The table lists the band gap, mean nearest-neighbour distance and electron affinity of 9 films with (100) faces that contain phosphorus. All values were calculated with PBE in VASP.

```
crystal       crystal structure    film  band gap (eV)  mean nearest-neighbour distance (Å)  electron affinity (eV)
Ga5SbP4(100)               Imm2   4.0 Å           1.71                                2.347                   3.700
Ga4InP5(100)               Imm2   4.0 Å           1.92                                2.332                   3.649
AlGa2P3(100)             Cmc2_1  11.6 Å           1.69                                2.352                   3.844
In5AsP4(100)              I-4m2   8.5 Å           1.08                                2.566                   4.046
GaAlP2(100)               P-4m2   5.8 Å           0.53                                2.358                   5.033
KLi2PS4(100)              I-42m  16.3 Å           2.40                                2.307                   3.407
Al3AsP2(100)               Imm2  11.8 Å           1.18                                2.376                   4.399
Al3As2P(100)              I-4m2   4.0 Å           1.98                                2.365                   3.690
In5As4P(100)              I-4m2   8.7 Å           0.83                                2.631                   4.112
```

- Sorting by mean nearest-neighbour distance roughly sorts by electron affinity in the same direction. The match is not exact.
- Compare In5AsP4(100) with GaAlP2(100). The mean nearest-neighbour distance of In5AsP4(100) is larger, at 2.566 Å versus 2.358 Å. Its electron affinity, at 4.046 eV versus 5.033 eV, is smaller all the same.
- The largest mean nearest-neighbour distance here is 2.631 Å, for In5As4P(100). The smallest is 2.307 Å, for KLi2PS4(100).
- AlGa2P3(100) and GaAlP2(100) have nearly the same mean nearest-neighbour distance, at 2.352 Å and 2.358 Å. Their electron affinity differs clearly, at 3.844 eV and 5.033 eV.